The table lists the mean nearest-neighbour distance and electron affinity of 17 films with (010) faces, all calculated with LDA in VASP.

| crystal | crystal structure | film | mean nearest-neighbour distance (Å) | electron affinity (eV) |
|---|---|---|---|---|
| ZrO2(010) | P2_1/c | 7.8 Å | 2.01 | 1.79 |
| Na2SO4(010) | Fddd | 7.1 Å | 1.70 | 2.27 |
| ZrHfO4(010) | Pmmn | 7.1 Å | 2.00 | 2.62 |
| K2PtS2(010) | Immm | 6.9 Å | 2.58 | 2.80 |
| Mg4CdO5(010) | Immm | 6.5 Å | 2.10 | 3.00 |
| SiO2(010) | Cc | 4.3 Å | 1.63 | 3.16 |
| Li3Zn2SbO6(010) | C2/m | 4.5 Å | 1.93 | 3.54 |
| MgZn2S3(010) | – | 12 Å, S at the surface | 2.29 | 3.60 |
| AlIn2As2P(010) | Cm | 8.2 Å | 2.43 | 4.23 |
| Sb4Te3S3(010) | C2/m | 8.1 Å | 2.58 | 4.30 |
| ZnCdHgS3(010) | Imm2 | 5.9 Å | 2.38 | 4.49 |
| TiZnMoO6(010) | Cm | 7.3 Å | 1.80 | 4.54 |
| Si2GeN4(010) | P2_1/m | 7.4 Å | 1.70 | 5.03 |
| Nb2O5(010) | Pmmn | 12.8 Å | 1.87 | 5.05 |
| Al3Sb2As(010) | Imm2 | 6.3 Å | 2.53 | 5.23 |
| NbAlO4(010) | Cmmm | 12.9 Å | 1.89 | 5.82 |
| HfSiO4(010) | Cmmm | 12.9 Å | 1.83 | 6.05 |

Sorting by electron affinity does not put the mean nearest-neighbour distance in any recognisable order. ZnCdHgS3(010) and TiZnMoO6(010) have nearly the same electron affinity, 4.49 eV and 4.54 eV, but clearly different mean nearest-neighbour distances, 2.38 Å and 1.80 Å.